Calculated distance to the site's neighbours, substitution energy and change in volume per atom for point defects in crystals that contain antimony

The table lists distance to the site's neighbours, substitution energy and change in volume per atom for 18 point defects in crystals that contain antimony. All values were calculated with PET-MAD-S 1.6 in UPET.

| crystal | crystal structure | defect | mean distance to neighbours (Å) | substitution energy (eV) | change in volume (%) |
|---|---|---|---|---|---|
| Rb2KAu3Sb2 | R-3m | Ba-doped, cell of 32 atoms | 4.0737 | -0.797 | -0.92 |
| La4Sb3 | I-43d | Pb-doped, cell of 28 atoms | 3.3626 | 1.086 | 0.33 |
| La6Bi3SbAs2 | C2/m | Te-doped, cell of 36 atoms | 3.3363 | -1.760 | -0.20 |
| Hf2CuSb3 | P-4m2 | Zn-doped, cell of 24 atoms | 2.9134 | -0.378 | 0.56 |
| Hf2GaSb3 | P-4m2 | Ge-doped, cell of 24 atoms | 2.8860 | 0.153 | 0.10 |
| Cu3SbSe4 | I-42m | I-doped, cell of 32 atoms | 2.7983 | 0.287 | 1.79 |
| AlGaIn2Sb4 | Pmm2 | Mg-doped, cell of 32 atoms | 2.7720 | -0.069 | -0.26 |
| In2SbP | R3m | Sn-doped, cell of 28 atoms | 2.7366 | 0.922 | -0.08 |
| Al2InSb3 | Cm | Ge-doped, cell of 24 atoms | 2.7277 | 0.959 | 0.11 |
| InAlSb2 | P-4m2 | Se-doped, cell of 32 atoms | 2.7120 | -0.575 | -0.90 |
| Ni3Cu3Sb2 | P-4m2 | Pb-doped, cell of 32 atoms | 2.7111 | 0.785 | 0.57 |
| GaInSbAs | R3m | Sn-doped, +1.5% biaxial strain in the (0001) plane, cell of 28 atoms | 2.6831 | 0.713 | 0.64 |
| AlGa2Sb2As | P2_1 | Ge-doped, cell of 24 atoms | 2.6609 | 0.760 | 0.36 |
| CaCuSb | P6_3/mmc | Te-doped, cell of 24 atoms | 2.6156 | -0.439 | 0.22 |
| Al3SbAs2 | Imm2 | Se-doped, cell of 30 atoms | 2.5886 | -1.104 | -1.36 |
| Ga2SbAs | R3m | S-doped, cell of 28 atoms | 2.5724 | 0.161 | 0.52 |
| Ga3Sb2As | P3m1 | S-doped, cell of 24 atoms | 2.5511 | -0.218 | -1.72 |
| Ga3SbP2 | P3m1 | S-doped, cell of 36 atoms | 2.5273 | 0.088 | 0.57 |

- The largest distance to the site's neighbours belongs to Ba-doped Rb2KAu3Sb2. The smallest belongs to S-doped Ga3SbP2.
- Between the distance to the site's neighbours and the change in volume per atom, this table shows no clear connection.
- With a distance to the site's neighbours of 2.6156 Å, Te-doped CaCuSb nearly matches Se-doped Al3SbAs2 at 2.5886 Å. The change in volume per atom is 0.22 % for Te-doped CaCuSb but -1.36 % for Se-doped Al3SbAs2.

Each defect is neutral. Its energy is given for atoms exchanged with the pure elements.